Volume per atom and band gap across a set of crystals with the rock-salt structure that contain sulfur

Below are volume per atom and band gap for 6 crystals with the rock-salt structure that contain sulfur. Every value is a calculated result. The calculations used PBE+D3 and were run in CP2K 2026.2.

```
crystal  volume per atom (Å³)  band gap (eV)
SrS                    27.632            2.9
MgS                    17.526            2.8
CaS                    22.937            2.6
CdS                    20.357            0.3
LaS                    24.994            0.0
LuS                    18.984            0.0
```

No clear tendency links the volume per atom to the band gap in these data.